For 12 crystals of two elements, the following table gives the maximum lasting d-shell moment and quasiparticle mass enhancement as calculated with PBEsol+DMFT in w2dynamics 1.1.5 on the bands of Quantum ESPRESSO 7.5. Before these calculations, all structures were relaxed with r2SCAN. DMFT describes the paramagnet at 600 K. The mean atomic mass is fixed by the formula, so it is not a calculated result like the rest.

| crystal | structure | mean atomic mass (u) | max. lasting moment of a d shell (μB) | mass enhancement |
|---|---|---|---|---|
| TiAl2 | Cmcm | 34 | 0.227 | 1.17 |
| TiSi2 | Fddd | 35 | 0.062 | 1.10 |
| Mn2Al | I4/mcm | 46 | 0.739 | 1.86 |
| CoGe | P2_13 | 66 | 0.124 | 1.37 |
| NbCo2 | cubic Laves | 70 | 0.249 | 1.40 |
| Co5W | Amm2 | 80 | 0.625 | 1.87 |
| NbSe | NiAs type | 86 | 0.163 | 1.15 |
| NbIn | R-3m | 104 | 0.147 | 1.13 |
| Pd3Sn | Cu3Au type | 109 | 0.019 | 1.03 |
| PtRu2 | Immm | 132 | 0.107 | 1.18 |
| PtRu | WC type | 148 | 0.261 | 1.19 |
| Ir3Ru | Imm2 | 169 | 0.135 | 1.06 |

The maximum lasting d-shell moment ranges from 0.019 μB for Pd3Sn up to 0.739 μB for Mn2Al. As a rule of thumb, the quasiparticle mass enhancement tends to be larger where the maximum lasting d-shell moment is larger. There are exceptions. Not all crystals follow this pattern. The maximum lasting d-shell moment is larger for TiAl2 (0.227 μB) than for CoGe (0.124 μB), whereas the quasiparticle mass enhancement of TiAl2 (1.17) is smaller than that of CoGe (1.37).